The change in volume per atom and maximum gap near the Fermi level shown below for 14 germanium-doped crystals were calculated with r2SCAN, with every run done in the unnamed plane-wave code.

| crystal | crystal structure | defect | change in volume (%) | max. gap near the Fermi level (eV) |
|---|---|---|---|---|
| LaAlO3 | Imma | Ge-doped, cell of 40 atoms | 0.36 | 4.2 |
| Sr2SnO4 | Cmce | Ge-doped, cell of 28 atoms | -3.28 | 3.6 |
| MgO | rock salt | Ge-doped, cell of 54 atoms | 1.91 | 3.3 |
| TiO2 | I4_1/amd | Ge-doped, cell of 54 atoms | -0.40 | 2.6 |
| MgCN2 | R-3m | Ge-doped, cell of 64 atoms | 3.61 | 2.3 |
| ZrO2 | P2_1/c | Ge-doped, cell of 24 atoms | 3.38 | 1.9 |
| ZnS | zinc blende | Ge-doped, cell of 32 atoms | 2.34 | 1.7 |
| BeSe | zinc blende | Ge-doped, cell of 54 atoms | 0.32 | 1.6 |
| CdAg2SiS4 | Pmn2_1 | Ge-doped, cell of 32 atoms | 0.84 | 1.4 |
| AlIn3P4 | P-43m | Ge-doped, cell of 32 atoms | 0.87 | 1.2 |
| AlAgO2 | Pna2_1 | Ge-doped, cell of 32 atoms | 1.81 | 1.1 |
| MgSe | wurtzite | Ge-doped, cell of 48 atoms | 0.67 | 1.1 |
| CdS | wurtzite | Ge-doped, cell of 36 atoms | 0.55 | 1.0 |
| SrB2C2 | I4/mcm | Ge-doped, cell of 40 atoms | 3.22 | 0.6 |

Ge-doped MgCN2 has the largest change in volume per atom in the set, at 3.61 %, while the smallest change in volume per atom belongs to Ge-doped Sr2SnO4, at -3.28 %. No clear relation between change in volume per atom and maximum gap near the Fermi level shows up in this table.